HSE06+BSE calculations in VASP supplied the refractive index at 589 nm with excitons and energy of the first bright exciton of the 10 crystals that contain niobium in the following table. No relaxation was performed at this stage. The structures had already been relaxed with HSE06.

\begin{tabular}{lrr}
\hline
crystal & refractive index at 589 nm, with excitons & first bright exciton (eV) \\
\hline
NbAlO4 (C2/m) & 2.074 & 4.5 \\
LiNbO3 (R3c) & 2.361 & 4.6 \\
Ca3NbVO8 (Cm) & 1.990 & 3.8 \\
LiNb2AgO6 (R3) & 2.364 & 3.4 \\
KNbO3 (R3m) & 2.327 & 4.1 \\
KNbO3 (P4mm) & 2.387 & 3.4 \\
TaNbO5 (Cm) & 2.140 & 3.8 \\
NbBiO4 (I4\_1/a) & 2.611 & 4.0 \\
CaNbNO2 (P4mm) & 2.257 & 2.9 \\
SrNbNO2 (P4mm) & 2.287 & 3.1 \\
\hline
\end{tabular}

Ordering the crystals by refractive index at 589 nm with excitons does not bring the energy of the first bright exciton into any recognisable order. No crystal in the table exceeds LiNbO3 in energy of the first bright exciton (4.6 eV), and none falls below CaNbNO2 (2.9 eV). Similar values of refractive index at 589 nm with excitons need not imply similar values of energy of the first bright exciton: LiNbO3 and LiNb2AgO6 have 2.361 and 2.364, but 4.6 eV and 3.4 eV.